Table of substitution energy and distance to the site's neighbours, calculated with PET-OMat-S in UPET, covering 12 germanium-doped crystals.

\begin{tabular}{lrrrr}
\hline
crystal & crystal structure & defect & substitution energy (eV) & mean distance to neighbours (Å) \\
\hline
Li3BN2 & P4\_2/mnm & Ge-doped, cell of 24 atoms & 4.260 & 1.768 \\
ZnS & P6\_3mc & Ge-doped, cell of 48 atoms & 3.870 & 2.461 \\
P3N5 & Imm2 & Ge-doped, cell of 32 atoms & 2.857 & 1.804 \\
Si3N4 & P31c & Ge-doped, cell of 28 atoms & 2.576 & 1.836 \\
CdSiP2 & I-42d & Ge-doped, cell of 40 atoms & 1.453 & 2.583 \\
GaInO3 & R3c & Ge-doped, cell of 40 atoms & 1.206 & 1.977 \\
Al2GaInN4 & P-42m & Ge-doped, +1\% biaxial strain in the (001) plane, cell of 32 atoms & 1.065 & 1.923 \\
In2O3 & R-3c & Ge-doped, cell of 30 atoms & 0.842 & 2.009 \\
W3MoSi8 & Pmmm & Ge-doped, cell of 24 atoms & 0.750 & 2.659 \\
ZrHfAl4C5 & R3m & Ge-doped, cell of 33 atoms & 0.689 & 1.994 \\
SrAl4 & I4/mmm & Ge-doped, cell of 25 atoms & -0.027 & 2.659 \\
LaMg4Si3 & P4/mmm & Ge-doped, cell of 32 atoms & -0.341 & 2.750 \\
\hline
\end{tabular}

Where the distance to the site's neighbours is larger, the substitution energy tends to be lower. Against the trend, Ge-doped ZnS has a substitution energy of 3.870 eV, higher than the 1.065 eV of Ge-doped Al2GaInN4, even though its distance to the site's neighbours of 2.461 Å is larger than the 1.923 Å of Ge-doped Al2GaInN4. Ge-doped LaMg4Si3 has the largest distance to the site's neighbours, at 2.750 Å. Ge-doped Li3BN2 has the smallest, at 1.768 Å.

The defect energies are for neutral defects, with atoms exchanged with the pure elements.